**Calculated values of density, band gap and volume per atom for crystals that contain sodium**

Using SIESTA with PBE, I obtained the density, band gap and volume per atom of 11 crystals that contain sodium, listed in the table below. The mean atomic mass in the table is not a result of the calculations but follows directly from the chemical formula.

| crystal | density (g/cm³) | band gap (eV) | mean atomic mass (u) | volume per atom (Å³) |
|---|---|---|---|---|
| Na8Li3InPb4 (P-6m2) | 3.99 | 0.00 | 71.8 | 29.864 |
| Na8InAg3Pb4 (P-6m2) | 5.18 | 0.00 | 90.7 | 29.093 |
| Na2ZnGe (Cmcm) | 3.31 | 0.00 | 46.0 | 23.085 |
| Na4CaCS (P-6m2) | 1.86 | 0.00 | 25.2 | 22.417 |
| NaAg2 (cubic Laves) | 6.06 | 0.00 | 79.6 | 21.822 |
| NaInO (half-Heusler) | 4.38 | 0.00 | 51.3 | 19.434 |
| NaZnP (P4/nmm) | 3.48 | 1.13 | 39.8 | 18.956 |
| Na5In3O4 (C2/m) | 3.83 | 0.00 | 43.6 | 18.919 |
| Na2BrClO6 (Cm) | 2.65 | 3.36 | 25.7 | 16.149 |
| NaGeNO (Pca2_1) | 3.82 | 2.75 | 31.4 | 13.651 |
| Na4MgZnSi2O8 (P1) | 2.90 | 3.46 | 22.9 | 13.076 |

Na8Li3InPb4 has the largest volume per atom in the table, at 29.864 Å³, while the smallest volume per atom, 13.076 Å³, belongs to Na4MgZnSi2O8. Crystals with a larger band gap tend to have a smaller volume per atom, although the trend is not without exceptions. The tendency does not hold for NaZnP and Na5In3O4. The band gap of NaZnP is larger (1.13 eV, against 0.00 eV for Na5In3O4). Its volume per atom is larger (18.956 Å³, against 18.919 Å³). Averaged over the 5 crystals that contain oxygen, the volume per atom is 16.246 Å³. For the remaining crystals, the mean is 24.206 Å³.